This data set lists the minimum direct gap, electron affinity and ionisation energy of 9 films that contain hydrogen, all calculated with HSE06 in VASP 6.6.1. The calculations start from crystal structures that had previously been relaxed with PBE.

```
crystal,crystal structure,film,minimum direct gap (eV),electron affinity (eV),ionisation energy (eV)
Ge3H(0001),–,"10 Å, H-capped, H at the surface",0.8,4.0,4.7
Li2PdH4(101),I4/mmm,3.7 Å,4.0,2.7,6.2
LiCuH2(110),I-42d,9.0 Å,3.2,2.2,5.1
SrH2(111),–,"10 Å, H at the surface",3.8,2.2,4.8
Li2HIO(001),Pnma,9.9 Å,4.7,1.8,6.5
Ca2HN(11-20),P-3m1,5.3 Å,1.3,1.7,2.9
BaHCl(100),P4/nmm,8.8 Å,4.9,1.0,5.7
K2HCl(11-20),R-3m,8.6 Å,3.8,1.0,4.7
RbBH4(001),F-43m,7.0 Å,6.7,0.8,7.5
```

The minimum direct gaps and ionisation energies in the table broadly rise together, so that a crystal with a larger minimum direct gap usually also has a higher ionisation energy. One departure from this trend is K2HCl(11-20): its minimum direct gap of 3.8 eV is larger than that of LiCuH2(110) (3.2 eV), yet its ionisation energy, 4.7 eV, is lower than the 5.1 eV of LiCuH2(110). Of all entries, RbBH4(001) has the largest minimum direct gap, at 6.7 eV, while Ge3H(0001) has the smallest minimum direct gap, at 0.8 eV.